Crystals of space group I-42d compared by minimum direct gap, lattice parameter c and mean nearest-neighbour distance

For 9 crystals of space group I-42d, the table gives minimum direct gap, lattice parameter c and mean nearest-neighbour distance. The values come from mBEEF calculations that I run in VASP 6.6.1. Unlike the other columns, the mean atomic mass follows directly from the formula.

\begin{tabular}{lrrrr}
\hline
crystal & minimum direct gap (eV) & c (Å) & mean nearest-neighbour distance (Å) & mean atomic mass (u) \\
\hline
ZnBeS2 & 3.952 & 10.12 & 2.176 & 34.63 \\
MgZnS2 & 3.688 & 11.01 & 2.385 & 38.45 \\
AlCuS2 & 2.525 & 10.42 & 2.274 & 38.66 \\
GaAlP2 & 2.151 & 10.89 & 2.366 & 39.66 \\
MgSiAs2 & 1.822 & 10.76 & 2.419 & 50.56 \\
AgGaS2 & 1.650 & 10.59 & 2.362 & 60.43 \\
CdZnS2 & 2.281 & 11.25 & 2.405 & 60.48 \\
GaAlAs2 & 1.746 & 11.33 & 2.458 & 61.64 \\
CdSiAs2 & 1.173 & 10.97 & 2.434 & 72.58 \\
\hline
\end{tabular}

Of all the crystals here, GaAlAs2 comes out with the largest mean nearest-neighbour distance (2.458 Å), while ZnBeS2 has the smallest (2.176 Å). As a rule, though not a strict one, a crystal with a larger mean nearest-neighbour distance also has a larger lattice parameter c. Against this tendency, MgSiAs2 has a larger mean nearest-neighbour distance than MgZnS2 (2.419 Å against 2.385 Å) and yet a smaller lattice parameter c (10.76 Å against 11.01 Å). I find the same kind of exception when I compare CdSiAs2 with CdZnS2. With 2.434 Å against 2.405 Å, CdSiAs2 has the larger mean nearest-neighbour distance, and still its lattice parameter c is smaller: 10.97 Å, where CdZnS2 gives 11.25 Å.